Work function and maximum atomic spin moment across films that contain nickel

The table lists the work function and maximum atomic spin moment of 10 films that contain nickel, calculated with PBE in Quantum ESPRESSO 7.5.

| crystal | crystal structure | film | work function (eV) | max. spin moment of an atom (μB) |
|---|---|---|---|---|
| BaCoNiAs2(100) | I-4m2 | 6.1 Å | 3.45 | 0.0 |
| MnGaNiAg(110) | P4mm | 6.1 Å | 4.30 | 3.8 |
| MnNiSb(110) | half-Heusler | 8.3 Å | 4.38 | 3.7 |
| CoNiB(110) | Fmmm | 3.6 Å | 4.59 | 1.3 |
| Al3Co3Ni2Pt2(11-20) | – | 8 Å, Co at the surface | 4.62 | 1.9 |
| FeNi2Pt(11-20) | P-6m2 | 3.9 Å | 4.72 | 3.0 |
| AlNi2Ru2(001) | – | 7 Å, Ni at the surface | 4.87 | 0.7 |
| NiCu(110) | CsCl type | 8.0 Å | 4.88 | 0.4 |
| Ni5Pd(100) | C2/m | 18.6 Å | 5.02 | 0.8 |
| CoNiF4(010) | Cmmm | 10.0 Å | 5.92 | 2.7 |

MnGaNiAg(110) has the largest maximum atomic spin moment in the table, 3.8 μB, and BaCoNiAs2(100) the smallest, 0.0 μB. Knowing the maximum atomic spin moment tells us little about the work function here.